# Table of basal-plane phonon-limited resistivity at 300 K and elastic constant C13 for crystals of three elements

We calculated the basal-plane phonon-limited resistivity at 300 K and elastic constant C13 of 9 crystals of three elements with PBEsol, using the unnamed plane-wave code. The results are listed below.

| crystal | structure | basal-plane phonon-limited resistivity at 300 K (μΩ cm) | C13 (GPa) |
|---|---|---|---|
| TaAl3Ru2 | P4mm | 37 | 141.1 |
| Sc3Sb2S | P-3m1 | 31 | 63.8 |
| AlCo2Mo | P4/mmm | 11 | 166.2 |
| Cu2AgPt | I-4m2 | 3 | 160.1 |
| Ti2GaCu | I4/mmm | 19 | 127.0 |
| La3Sb2S | P-3m1 | 39 | 51.5 |
| NbCo6W | P-6m2 | 17 | 167.8 |
| Nb3AlRu2 | P4/mmm | 32 | 143.8 |
| HfTiC2 | P4/mmm | 18 | 106.6 |

Crystals with a higher elastic constant C13 mostly have a lower basal-plane phonon-limited resistivity at 300 K. Nb3AlRu2 and HfTiC2 go against this tendency. Nb3AlRu2 has the higher elastic constant C13 (143.8 GPa against 106.6 GPa), yet its basal-plane phonon-limited resistivity at 300 K is higher: 32 μΩ cm against 18 μΩ cm. Likewise, the basal-plane phonon-limited resistivity at 300 K of TaAl3Ru2 is higher than that of Sc3Sb2S (37 μΩ cm against 31 μΩ cm), even though TaAl3Ru2 has the higher elastic constant C13, 141.1 GPa against 63.8 GPa.